Mean nearest-neighbour distance and minimum direct gap across crystals of space group P4_12_12

Here are 14 crystals of space group P4_12_12. We calculated their mean nearest-neighbour distance and minimum direct gap with r2SCAN, using VASP 6.6.1.

| crystal | mean nearest-neighbour distance (Å) | minimum direct gap (eV) |
|---|---|---|
| GeO2 | 1.749 | 4.1 |
| GeTe2 | 2.593 | 1.2 |
| GeS2 | 2.208 | 2.6 |
| ZnP4 | 2.244 | 1.2 |
| TeO2 | 1.885 | 3.5 |
| GeSe2 | 2.354 | 1.8 |
| CdP4 | 2.279 | 1.4 |
| PbF2 | 2.326 | 4.8 |
| SiO2 | 1.612 | 6.3 |
| HgP4 | 2.278 | 0.7 |
| TiO2 | 1.810 | 3.8 |
| LiScO2 | 1.962 | 4.8 |
| CO2 | 1.373 | 7.5 |
| LiAlO2 | 1.800 | 5.5 |

Now compare the mean nearest-neighbour distance with the minimum direct gap. A larger mean nearest-neighbour distance mostly comes with a smaller minimum direct gap. The trend isn't perfect. Compare PbF2 with GeS2. Mean nearest-neighbour distance: 2.326 Å and 2.208 Å. Minimum direct gap: 4.8 eV and 2.6 eV. So PbF2 has the larger mean nearest-neighbour distance, but its minimum direct gap is larger. Here's a pair worth a look. Mean nearest-neighbour distance: 2.354 Å for GeSe2, 2.326 Å for PbF2. Close. Minimum direct gap: 1.8 eV and 4.8 eV. Not close.